The table below lists the shear modulus, longitudinal speed of sound and formation energy of 14 crystals that contain sulfur, all calculated with PBE in VASP 6.6.1.

```
crystal     structure  shear modulus (GPa)  longitudinal speed of sound (km/s)  formation energy (eV/atom)
SnPb2SeS2          Cm                   22                                3.19                     −0.5018
MgCd3Te2S2       P3m1                   15                                3.63                     −0.6771
MgCdSeS          Pmm2                   17                                4.30                     −0.9735
Mg2Hg2SeS3       P3m1                   17                                3.80                     −0.7411
Ge4Te3S         Pm-3m                   42                                4.32                     −0.0388
Zn6Te4SeS        C222                   24                                3.92                     −0.5285
Sn2SeS           R-3m                   30                                4.07                     −0.4260
CsAlS2          Fd-3m                   13                                4.42                     −1.0815
BaPbSO6         F-43m                   26                                4.65                     −1.0756
GeS2O6         P2_1/c                   30                                5.12                     −1.2193
ZnHg2S3          Imm2                   20                                3.61                     −0.3356
Na8SeS3         Pm-3m                   17                                4.95                     −1.0693
KLiS         P6_3/mmc                   20                                5.35                     −1.1845
Cd5Te2SeS2      I-4m2                   15                                3.50                     −0.5357
```

Here formation energy and longitudinal speed of sound pull in opposite directions. Where the formation energy is higher, the longitudinal speed of sound is usually lower. Ge4Te3S and MgCd3Te2S2 go against this trend. Ge4Te3S has the higher formation energy (−0.0388 eV/atom against −0.6771 eV/atom), yet its longitudinal speed of sound is higher, at 4.32 km/s against 3.63 km/s. The comparison of Sn2SeS with Cd5Te2SeS2 also goes against the trend. The formation energy of Sn2SeS is higher (−0.4260 eV/atom versus −0.5357 eV/atom), while its longitudinal speed of sound (4.07 km/s) is higher than that of Cd5Te2SeS2 (3.50 km/s).